The numbers in this table are calculated, not measured: density and mean nearest-neighbour distance for 11 crystals of space group C2, from SevenNet-0 runs in SevenNet. For the mean atomic mass, the formula is all we need, so it isn't a result of the calculations.

| crystal | mean atomic mass (u) | density (g/cm³) | mean nearest-neighbour distance (Å) |
|---|---|---|---|
| HfTi2O6 | 41.1 | 3.3 | 1.837 |
| LaScHf2O7 | 59.3 | 6.1 | 2.023 |
| Ti3MoSi2C6 | 30.6 | 4.2 | 1.940 |
| Si3GeO8 | 23.7 | 2.6 | 1.638 |
| Si3PbO8 | 35.0 | 3.6 | 1.670 |
| Ti2SiO6 | 24.4 | 2.2 | 1.718 |
| Y2Sc2AlInN6 | 41.1 | 5.5 | 2.213 |
| Si3SnO8 | 27.6 | 2.8 | 1.655 |
| Al2GaP3O12 | 22.7 | 2.7 | 1.580 |
| Li2Ga2TeSe3 | 64.7 | 4.2 | 2.502 |
| K6TaNbSe16 | 73.8 | 3.8 | 2.647 |

In most cases the crystal with the higher mean atomic mass also has the larger mean nearest-neighbour distance. Compare HfTi2O6 with Ti3MoSi2C6: mean atomic mass is 41.1 u and 30.6 u, mean nearest-neighbour distance is 1.837 Å and 1.940 Å. So HfTi2O6 has the higher mean atomic mass but the smaller mean nearest-neighbour distance. Where only one element changes down a group, the mean nearest-neighbour distance goes up every time: Si3GeO8 1.638 Å, Si3SnO8 1.655 Å, Si3PbO8 1.670 Å.